This step of the workflow collects the effective hole mass and band gap of 8 crystals that contain selenium, each calculated with LDA using Quantum ESPRESSO 7.5. Before these calculations, the structures had been relaxed with a different method, PBE.

| crystal | structure | hole mass (mₑ) | band gap (eV) |
|---|---|---|---|
| Pb2SeS | Pmm2 | 0.12 | 0.35 |
| ZnCdSeS | Pmm2 | 0.18 | 0.61 |
| Ge5Te3SeS | Cm | 0.25 | 0.53 |
| TaBiSe4 | I4_1/a | 0.47 | 0.44 |
| ZnPbTeSe | R3m | 0.55 | 0.80 |
| Li4SeS | R-3m | 0.62 | 2.82 |
| TaCu3SeS3 | R3m | 0.74 | 1.75 |
| CaHgGeSe3 | P-6 | 0.77 | 0.62 |

Looking at the band gap column, Li4SeS comes out on top with 2.82 eV and Pb2SeS at the bottom with 0.35 eV. As a general tendency, the band gap and the effective hole mass rise together: crystals whose band gap is larger usually have a larger effective hole mass. TaBiSe4 and ZnCdSeS are one counterexample. The band gap of ZnCdSeS (0.61 eV) is larger than that of TaBiSe4 (0.44 eV), but the effective hole mass of ZnCdSeS (0.18 mₑ) is smaller than that of TaBiSe4 (0.47 mₑ). A similar band gap does not mean a similar effective hole mass here. The band gap is 0.61 eV for ZnCdSeS and 0.62 eV for CaHgGeSe3, while the effective hole mass is 0.18 mₑ and 0.77 mₑ.